Point defects in crystals that contain oxygen: maximum shift of a host atom and defect formation energy

Here we collect 10 point defects in crystals that contain oxygen and list their maximum shift of a host atom and defect formation energy. All values were calculated with vdW-DF-cx, using SIESTA 5.4.2.

| crystal | crystal structure | defect | max. shift of a host atom (Å) | defect formation energy (eV) |
|---|---|---|---|---|
| Sn3PbO8 | Cmmm | Sn vacancy (site 1 of 2), cell of 23 atoms | 0.06 | 11.6 |
| MgZn2O3 | I-4m2 | Zn vacancy, cell of 29 atoms | 0.19 | 6.4 |
| BaSrTi2O6 | Pmm2 | O vacancy (site 3 of 4), cell of 29 atoms | 0.20 | 6.0 |
| KCaCO3F | P-6m2 | K vacancy, cell of 27 atoms | 0.31 | 5.1 |
| ZrTi2Pb3O9 | Pm | Pb vacancy (8-fold site), cell of 29 atoms | 0.57 | 4.6 |
| NiO | P4_2/mmc | O vacancy, cell of 31 atoms | 0.15 | 3.6 |
| NiSnCl2O2 | Pmm2 | O vacancy (site 2 of 2), cell of 23 atoms | 0.21 | 3.5 |
| Ba2TiPbO6 | Fm-3m | O vacancy, cell of 29 atoms | 0.48 | 2.5 |
| Li8PbO6 | R-3 | Li interstitial, cell of 31 atoms | 0.32 | -0.4 |
| LiCu3O2 | R-3m | O interstitial, cell of 25 atoms | 0.64 | -0.5 |

Compare maximum shift of a host atom and defect formation energy and you find that the larger the maximum shift of a host atom, the lower the defect formation energy, in most but not all cases. The O vacancy in BaSrTi2O6 and the O vacancy in NiO run against this: the O vacancy in BaSrTi2O6 has the larger maximum shift of a host atom (0.20 Å against 0.15 Å), yet its defect formation energy is higher (6.0 eV against 3.6 eV). The highest defect formation energy in the table belongs to the Sn vacancy in Sn3PbO8, at 11.6 eV, and the lowest to the O interstitial in LiCu3O2, at -0.5 eV. The defects are neutral, and their energies are for atoms exchanged with the pure elements.